The table lists effective electron mass and minimum direct gap for 9 crystals that contain oxygen, calculated with mBJ in VASP. All crystal structures had first been relaxed with r2SCAN. The mean atomic mass is derived from the formula alone.

```
crystal     structure  electron mass (mₑ)  mean atomic mass (u)  minimum direct gap (eV)
Sr3Zr2PbO9     P4/mmm                0.38                    53                    2.494
Si2GeSnO8        Imm2                0.37                    31                    4.463
BaHf2PbO6        Pmm2                0.85                    80                    4.764
Ca3HfTiO7        I4mm                0.92                    38                    3.184
Li7BiO6            R3                1.19                    25                    3.707
HfTi2Pb3O9      P-3m1                0.93                    69                    2.959
BaZr2PbO6      P4/mmm                0.67                    62                    4.513
BaSrHf2O6      P4/mmm                0.55                    68                    5.494
Hf2GeO6          Immm                0.74                    58                    2.933
```

Sorting by minimum direct gap leaves the effective electron mass without a clear pattern. The effective electron mass is largest for Li7BiO6, at 1.19 mₑ, and smallest for Si2GeSnO8, at 0.37 mₑ.

These calculations do not show whether all of these crystals can be made. Some exist only on paper.